Crystals that contain yttrium: volume per atom, maximum atomic spin moment and formation energy

The volume per atom, maximum atomic spin moment and formation energy given here for 8 crystals that contain yttrium are computed values. They come from PBE calculations carried out with VASP. The mean atomic mass in the table comes from the formula alone. No calculation was needed for it.

| crystal | volume per atom (Å³) | mean atomic mass (u) | max. spin moment of an atom (μB) | formation energy (eV/atom) |
|---|---|---|---|---|
| YScMn2O6 (P-3m1) | 12.1 | 34 | 3.7 | −2.620 |
| YCr2Ga3 (P6/mmm) | 17.9 | 67 | 2.8 | −0.177 |
| YVFe11 (Imm2) | 12.8 | 58 | 2.4 | −0.063 |
| YTiO3 (P3m1) | 12.1 | 37 | 0.9 | −3.042 |
| Y2Co3Si5 (C2/c) | 14.8 | 50 | 0.3 | −0.778 |
| Y4Al16Co2Ni (P4/mmm) | 17.6 | 42 | 0.0 | −0.493 |
| Y3Ni2Si3 (Cmcm) | 18.2 | 59 | 0.0 | −0.839 |
| Y2VB2 (P4_2/mnm) | 18.0 | 50 | 0.0 | −0.063 |

YVFe11 and Y3Ni2Si3 are almost equal in mean atomic mass. They are far apart in volume per atom: 12.8 Å³ against 18.2 Å³. Their values of mean atomic mass are 58 u and 59 u. The volume per atom generally increases with the mean atomic mass. This holds for most, though not necessarily all, of the crystals. The trend does not hold for YVFe11 and Y4Al16Co2Ni. YVFe11 has a higher mean atomic mass than Y4Al16Co2Ni (58 u and 42 u). Its volume per atom of 12.8 Å³ is still smaller than the 17.6 Å³ of Y4Al16Co2Ni.